**The basal-plane phonon-limited resistivity at 300 K, density of states near the Fermi level and mean nearest-neighbour distance of crystals of two elements, as calculated**

For 15 crystals of two elements, I calculated the basal-plane phonon-limited resistivity at 300 K, density of states near the Fermi level and mean nearest-neighbour distance with r2SCAN in the unnamed plane-wave code, and the results are in the table below. The average atomic mass column needs no calculation beyond the formula itself.

| crystal | mean atomic mass (u) | basal-plane phonon-limited resistivity at 300 K (μΩ cm) | DOS within 0.2 eV of the Fermi level (states/eV per atom) | mean nearest-neighbour distance (Å) |
|---|---|---|---|---|
| Ti3Mo2 (R-3m) | 67 | 70 | 1.2 | 2.641 |
| Ru3W (P6_3/mmc) | 122 | 37 | 1.0 | 2.682 |
| Cu4Mo (I4/m) | 70 | 51 | 0.8 | 2.488 |
| Ti5Cu3 (P4/mmm) | 54 | 39 | 0.8 | 2.685 |
| Pt3W (I4/mmm) | 192 | 15 | 0.6 | 2.750 |
| Nb3Cu2 (I4/mmm) | 81 | 19 | 0.6 | 2.679 |
| PdSn (NiAs type) | 113 | 10 | 0.5 | 2.739 |
| MoB2 (I4_1/amd) | 39 | 27 | 0.4 | 1.976 |
| AlNi (CsCl type) | 43 | 5 | 0.4 | 2.480 |
| HfSi2 (P6_422) | 78 | 15 | 0.3 | 2.666 |
| NbB2 (I4_1/amd) | 38 | 9 | 0.3 | 1.996 |
| Ni2Si (P-62m) | 48 | 16 | 0.3 | 2.320 |
| InAu3 (I4/mmm) | 176 | 11 | 0.3 | 2.943 |
| Al3Cu (P4/mmm) | 36 | 3 | 0.3 | 2.640 |
| AlCu (WC type) | 45 | 7 | 0.2 | 2.568 |

Of all the crystals here, Ti3Mo2 has the highest basal-plane phonon-limited resistivity at 300 K (70 μΩ cm) and Al3Cu the lowest (3 μΩ cm). There is a tendency for a higher density of states near the Fermi level to come with a higher basal-plane phonon-limited resistivity at 300 K. Against this, PdSn has a higher density of states near the Fermi level than Ni2Si (0.5 states/eV per atom against 0.3 states/eV per atom), while its basal-plane phonon-limited resistivity at 300 K is lower: 10 μΩ cm against 16 μΩ cm. Averaged over the 3 crystals that contain molybdenum, the basal-plane phonon-limited resistivity at 300 K comes to 49 μΩ cm. For the rest it is 16 μΩ cm.